Here we look at 10 crystals of four elements. For each one, the table gives the mean nearest-neighbour distance, density and band gap as calculated with PBEsol using VASP.

```
crystal,structure,mean nearest-neighbour distance (Å),density (g/cm³),band gap (eV)
SrCaHg4Bi4,P2/m,3.1810,10.61,0.0
Hf4Ti2CN5,P-3m1,2.1964,11.37,0.0
MgHg7Se2S6,P3m1,2.5432,7.11,0.0
HfTiMoN3,Imm2,2.1341,9.86,0.0
ZnHg3Se2S2,Pmm2,2.4807,7.26,0.0
Sn4TeSeS2,Pm,2.6855,5.85,0.3
MgZnCo4O8,F-43m,1.9077,5.76,0.6
K2TlSbBr6,Fm-3m,3.0640,3.76,0.7
ZrTi2SnO8,I-4,1.8949,5.63,2.3
NaYSi2O6,P4/mmm,1.9103,4.85,4.0
```

The 3 crystals that contain oxygen have a mean band gap of 2.3 eV. For the others, the mean is 0.1 eV. One trend stands out: when the band gap is larger, the density is in most cases lower. Not every pair follows it. Compare ZrTi2SnO8 and K2TlSbBr6: the band gap of ZrTi2SnO8 is 2.3 eV, that of K2TlSbBr6 is 0.7 eV, but for the density we find 5.63 g/cm³ for ZrTi2SnO8 and 3.76 g/cm³ for K2TlSbBr6, so the density of ZrTi2SnO8 is higher.